## The maximum atomic spin moment and Fermi velocity of crystals of space group R-3m

Using LAK as implemented in VASP, the maximum atomic spin moment and Fermi velocity were computed for 9 crystals of space group R-3m. The table summarizes these values. All structures had first been relaxed using PBEsol, and these calculations start from the relaxed geometries.

```
crystal	max. spin moment of an atom (μB)	mean Fermi velocity (×10⁵ m/s)
NaTiSe2	0.850	2.445
NiPd	0.928	3.492
CoNi	1.933	3.968
CoPd	2.133	3.977
TaCrN2	2.395	5.018
NbCrN2	2.515	4.511
Fe3Ni	2.802	5.006
FeNi	2.844	4.073
FeNi3	2.865	3.993
```

A higher Fermi velocity usually goes together with a larger maximum atomic spin moment in this table. A case that does not fit is that of TaCrN2 and FeNi3. The Fermi velocity is 5.018 ×10⁵ m/s for TaCrN2 and 3.993 ×10⁵ m/s for FeNi3, and the maximum atomic spin moment is 2.395 μB and 2.865 μB, so the crystal with the higher Fermi velocity here has the smaller maximum atomic spin moment. The mean maximum atomic spin moment is 2.837 μB among the 3 crystals that contain iron and 1.792 μB among those that do not.